The table lists band gap and effective hole mass for 7 crystals of three elements. All values were calculated at the PBEsol level with GPAW. The calculations use structures previously relaxed with HSE06.

| crystal | band gap (eV) | hole mass (mₑ) |
|---|---|---|
| AuSbTe (C2/c) | 0.4 | 0.178 |
| B2SbAs (P-4m2) | 0.5 | 0.233 |
| B2AsP (P-4m2) | 0.9 | 0.260 |
| Bi2SeO2 (I4/mmm) | 0.4 | 0.485 |
| Ag2SiSe3 (Cmc2_1) | 0.5 | 0.659 |
| GaAsO3 (R3m) | 2.3 | 1.566 |
| InAsO3 (R3m) | 2.4 | 2.124 |

Effective hole mass: maximum 2.124 mₑ for InAsO3, minimum 0.178 mₑ for AuSbTe. A larger band gap mostly goes with a larger effective hole mass. B2SbAs departs from the tendency relative to Bi2SeO2: band gap 0.5 eV against 0.4 eV, effective hole mass 0.233 mₑ against 0.485 mₑ. Its effective hole mass is thus smaller although its band gap is larger. For the 3 entries that contain oxygen, the mean effective hole mass is 1.392 mₑ. It is 0.333 mₑ for all other entries.